The values of density, elastic constant C12 and elastic constant C33 in this table are calculated, not measured. They come from PET-MAD-S 1.6 runs in UPET for 10 crystals of space group P-6m2 that contain arsenic. Calculations of this kind do not show whether all of these crystals can be made. Some exist only on paper.

| crystal | density (g/cm³) | C12 (GPa) | C33 (GPa) |
|---|---|---|---|
| Na2Be2SbAs | 3.4 | 33.1 | 43 |
| KSr2AsI2 | 3.9 | 19.9 | 45 |
| NaSr2AsI2 | 4.1 | 21.4 | 56 |
| Ca2Cu2AsP | 4.5 | 43.9 | 98 |
| Y2InAs3 | 5.8 | 45.7 | 152 |
| Sr2Ag2BiAs | 6.8 | 43.2 | 56 |
| Nb2AsP | 7.2 | 92.3 | 352 |
| Lu4AsPSe3 | 7.5 | 76.7 | 137 |
| Lu2AlAs3 | 7.6 | 43.7 | 200 |
| Ba2AuPtAs2 | 8.5 | 52.4 | 77 |

The density and the elastic constant C12 tend to rise together. Some crystals do not follow this. Sr2Ag2BiAs has a higher density than Ca2Cu2AsP, at 6.8 g/cm³ against 4.5 g/cm³. Yet its elastic constant C12 is lower, at 43.2 GPa against 43.9 GPa. Likewise, Lu2AlAs3 has a higher density than Y2InAs3, at 7.6 g/cm³ compared with 5.8 g/cm³. Its elastic constant C12 of 43.7 GPa is nevertheless lower than the 45.7 GPa of Y2InAs3. Lu4AsPSe3 and Lu2AlAs3 are close in density: 7.5 g/cm³ and 7.6 g/cm³. In elastic constant C12 they are far apart: 76.7 GPa and 43.7 GPa.